PBEsol calculations with GPAW were performed for 20 crystals that contain sulfur, and the resulting formation energy and density of states near the Fermi level are given in the table.

| crystal | structure | formation energy (eV/atom) | DOS within 0.2 eV of the Fermi level (states/eV per atom) |
|---|---|---|---|
| Hg4Se3S | Pm-3m | -0.1203 | 0.50 |
| Sr2VSnS6 | P-3m1 | -1.1025 | 0.35 |
| MnCoS2 | R-3m | -0.3070 | 0.73 |
| Na6SiS | P-6m2 | -0.2722 | 0.27 |
| RhWS2O2 | Cmmm | -0.8655 | 0.52 |
| TaSF2 | P4/mmm | -2.0032 | 0.45 |
| SrCd2S3 | Cmmm | -0.8618 | 0.15 |
| Cd4TeSe2S | C2/m | -0.4226 | 0.16 |
| HfWS4 | Cmmm | -0.8921 | 0.66 |
| In3TeSeS | P3m1 | -0.3753 | 0.43 |
| CdCuS2 | P3m1 | -0.3394 | 0.53 |
| BaSrTi2S6 | P-6m2 | -1.6853 | 0.24 |
| In2Sb2Te4SeS | Imm2 | -0.1364 | 0.35 |
| CoNiS2 | P-3m1 | -0.4033 | 0.86 |
| ScPb2SbS6 | Fm-3m | -0.4328 | 0.35 |
| BaVS3 | P6_3/mmc | -1.4423 | 0.72 |
| NaS3N | R-3c | 0.0459 | 0.11 |
| La2TiNiS6 | Fm-3m | -1.4137 | 0.32 |
| NbS2 | rutile | -0.9747 | 0.50 |
| Na2Ni2CS | P4mm | -0.0600 | 0.45 |

Within this table, the density of states near the Fermi level shows no systematic dependence on the formation energy. Although the formation energies of RhWS2O2 and SrCd2S3 are almost equal, at -0.8655 eV/atom and -0.8618 eV/atom, their densities of states near the Fermi level differ markedly, at 0.52 states/eV per atom and 0.15 states/eV per atom.